**Films with (111) faces: density of states near the Fermi level and surface energy**

Using FLEUR MaX-R8.1 and PBE, I worked out the density of states near the Fermi level and surface energy of 7 films with (111) faces. The results are gathered in the table.

```
crystal     crystal structure    film  DOS within 0.2 eV of the Fermi level (states/eV per atom)  surface energy (J/m²)
Be2B(111)        antifluorite  10.6 Å                                                      0.314                   1.82
Ir2P(111)        antifluorite   9.7 Å                                                      0.336                   1.82
MnPt3(111)         Cu3Au type   6.8 Å                                                      1.083                   1.67
Pd(111)                   fcc   6.8 Å                                                      2.484                   1.38
Cu(111)                   fcc   8.4 Å                                                      0.344                   1.33
Au(111)                   bcc  16.2 Å                                                      0.274                   0.87
In2Pt(111)       antifluorite   3.7 Å                                                      0.692                   0.65
```

There is no obvious pattern connecting the density of states near the Fermi level with the surface energy in this set. Of all the crystals in the table, Pd(111) has the highest density of states near the Fermi level, 2.484 states/eV per atom. The lowest density of states near the Fermi level, 0.274 states/eV per atom, belongs to Au(111).